Density and mean nearest-neighbour distance of crystals with the rock-salt structure

Calculations with CHGNet 0.3.0 in the chgnet package were performed for 6 crystals with the rock-salt structure, and the resulting density and mean nearest-neighbour distance are collected in the table below. The mean atomic mass is included for reference. It is obtained from the formula, not from the calculations.

| crystal | mean atomic mass (u) | density (g/cm³) | mean nearest-neighbour distance (Å) |
|---|---|---|---|
| PbSe | 143 | 7.908 | 3.109 |
| CdTe | 120 | 6.890 | 3.070 |
| TaN | 97 | 14.926 | 2.213 |
| GaAs | 72 | 5.987 | 2.717 |
| NbN | 53 | 8.053 | 2.226 |
| VN | 32 | 6.140 | 2.063 |

Of the crystals listed, PbSe has the largest mean nearest-neighbour distance, at 3.109 Å, and VN the smallest, at 2.063 Å. Crystals with a higher mean atomic mass mostly have a larger mean nearest-neighbour distance as well.

An exception is found in TaN and GaAs: TaN has the higher mean atomic mass of the two (97 u against 72 u), yet its mean nearest-neighbour distance is smaller than that of GaAs (2.213 Å against 2.717 Å). Along VN 2.063 Å, NbN 2.226 Å, TaN 2.213 Å, where only one element moves down its group, the mean nearest-neighbour distance does not follow a single direction.